Crystals that contain tellurium and their computed formation energy, Poisson's ratio and elastic constant C33

Here we gather the calculated formation energy, Poisson's ratio and elastic constant C33 of 14 crystals that contain tellurium. Every value was obtained with PET-OMat-S using UPET 0.3.1.

| crystal | formation energy (eV/atom) | Poisson's ratio | C33 (GPa) |
|---|---|---|---|
| LiInTe2 (R3m) | −0.59 | 0.4215 | 24.66 |
| CrCdTeSe (R3m) | −0.23 | 0.3979 | 53.10 |
| Zn2HgTe3 (I-4m2) | −0.36 | 0.2960 | 53.48 |
| MgZnTe2 (P-4m2) | −0.66 | 0.3144 | 54.04 |
| Hg2SnTe2Se (P-3m1) | −0.12 | 0.3851 | 57.08 |
| Cr5NiTe6 (P-3m1) | −0.07 | 0.2892 | 62.49 |
| Mg6TeSe4S (P3m1) | −1.20 | 0.3422 | 74.52 |
| Mg2Zn5Te6S (R3m) | −0.59 | 0.3120 | 80.88 |
| Mg2Cu4Te3S3 (P3m1) | −0.47 | 0.4129 | 91.59 |
| ZnFeTe2 (P-3m1) | −0.01 | 0.2945 | 93.08 |
| Zn6Te3Se2S (P3m1) | −0.57 | 0.2921 | 95.22 |
| Mg2Zn2TeS3 (P3m1) | −0.91 | 0.3150 | 101.44 |
| Zn6Te3SeS2 (P31m) | −0.57 | 0.3092 | 102.71 |
| TaTe4 (P4/mcc) | −0.27 | 0.3423 | 111.77 |

- The formation energy ranges from −1.20 eV/atom for Mg6TeSe4S up to −0.01 eV/atom for ZnFeTe2, so these two crystals mark the lowest and the highest formation energy in the table.
- No clear trend emerges when the formation energy is set against the Poisson's ratio for the crystals listed here.
- Although Cr5NiTe6 and Zn6Te3Se2S hardly differ in Poisson's ratio (0.2892 and 0.2921), they are clearly apart in formation energy, the values being −0.07 eV/atom for Cr5NiTe6 and −0.57 eV/atom for Zn6Te3Se2S.